On the mean nearest-neighbour distance, density and Fermi velocity of crystals of space group R3m

Calculations with LDA in SIESTA were made for 10 crystals of space group R3m, and the mean nearest-neighbour distance, density and Fermi velocity obtained from them are listed below.

| crystal | mean nearest-neighbour distance (Å) | density (g/cm³) | mean Fermi velocity (×10⁵ m/s) |
|---|---|---|---|
| MgCrPCl | 2.48 | 3.26 | 2.501 |
| TiSeS | 2.46 | 4.53 | 2.066 |
| NaGaTeSe | 2.73 | 4.64 | 3.726 |
| MgRuAs2 | 2.40 | 4.99 | 3.440 |
| CrCdTe2 | 2.68 | 5.68 | 3.709 |
| GaAgO2 | 1.92 | 6.75 | 1.332 |
| TiMoN | 2.06 | 7.42 | 3.802 |
| MoAsI | 2.61 | 7.78 | 3.600 |
| AuBiPI | 2.78 | 8.82 | 5.263 |
| TaWCN | 2.13 | 15.43 | 6.765 |

Crystals with a higher density tended to have a higher Fermi velocity as well. One exception was GaAgO2: its density was higher than that of NaGaTeSe (6.75 g/cm³ against 4.64 g/cm³), yet its Fermi velocity, 1.332 ×10⁵ m/s, was lower than the 3.726 ×10⁵ m/s of NaGaTeSe. The density ranged from 3.26 g/cm³ for MgCrPCl to 15.43 g/cm³ for TaWCN.

Measured volumes are usually slightly larger than those from LDA, so the calculated densities tended to be slightly too high.